# Crystals of space group Fm-3m that contain oxygen and their calculated density and lattice parameter a

Calculations with SevenNet-0 in SevenNet 0.13.0 give the density and lattice parameter a for the 9 crystals of space group Fm-3m that contain oxygen in the table below. The mean atomic mass is not a result of the calculations. It follows directly from the formula of each crystal.

| crystal | density (g/cm³) | a (Å) | mean atomic mass (u) |
|---|---|---|---|
| Ba2NaReO6 | 6.457 | 8.4176 | 57.99 |
| Ba2TaSnO6 | 7.226 | 8.5094 | 67.03 |
| BaSrTa2O6 | 8.205 | 8.2070 | 68.28 |
| Sr2ZrSnO6 | 5.577 | 8.3063 | 48.12 |
| Ba2TiTaO6 | 7.257 | 8.1867 | 59.95 |
| Sr2HfSnO6 | 6.722 | 8.2508 | 56.84 |
| Ba2IrBiO6 | 8.072 | 8.5960 | 77.19 |
| SrTi2SnO6 | 5.378 | 7.8926 | 39.81 |
| SrCaTi2O6 | 4.414 | 7.8332 | 31.94 |

On the whole, the density is higher where the mean atomic mass is higher, although this is a tendency and not a strict rule. Ba2NaReO6 and Sr2HfSnO6 go against the tendency. Although the mean atomic mass of Ba2NaReO6 is higher (57.99 u versus 56.84 u), its density is lower than that of Sr2HfSnO6 (6.457 g/cm³ versus 6.722 g/cm³). Although the atoms of Ba2NaReO6 are heavier, it is the less dense of the two. The reason is that they take up more room: 14.911 Å³ per atom against 14.042 Å³ for Sr2HfSnO6. Splitting the table in two, we find a mean density of 7.443 g/cm³ for the 5 crystals that contain barium and of 5.523 g/cm³ for the rest.